Computed lattice parameter b, volume per atom and band gap of crystals of space group Pmm2

The table holds calculated lattice parameter b, volume per atom and band gap. It covers 7 crystals of space group Pmm2. The method is HSE06, and the program is the unnamed code. The mean atomic mass follows directly from the formula of each crystal.

```
crystal      mean atomic mass (u)   b (Å)  volume per atom (Å³)  band gap (eV)
Zr4TiSn3O16                 42.70  6.7809                  12.2            3.6
Zr4Ti3SnO16                 36.80  6.7186                  11.8            3.5
ZrSnPb2O6                   72.03  5.8051                  14.1            3.9
BaTi2PbO6                   53.63  5.6631                  12.7            3.3
BaPbNCl                     98.50  5.6456                  27.4            0.0
BaSrTi2O6                   41.67  5.6085                  12.4            3.7
BaCaTi2O6                   36.91  5.5729                  12.2            3.8
```

- The volume per atom ranges from 11.8 Å³ for Zr4Ti3SnO16 to 27.4 Å³ for BaPbNCl.
- The volumes per atom mostly follow the mean atomic masses. A crystal with a higher mean atomic mass usually has a larger volume per atom.
- Zr4TiSn3O16 and BaSrTi2O6 run against this tendency. The mean atomic mass of Zr4TiSn3O16 is higher, at 42.70 u against 41.67 u. Yet its volume per atom is smaller, at 12.2 Å³ against 12.4 Å³.
- For the 3 crystals that contain lead, the volume per atom averages 18.1 Å³. For all others it averages 12.2 Å³.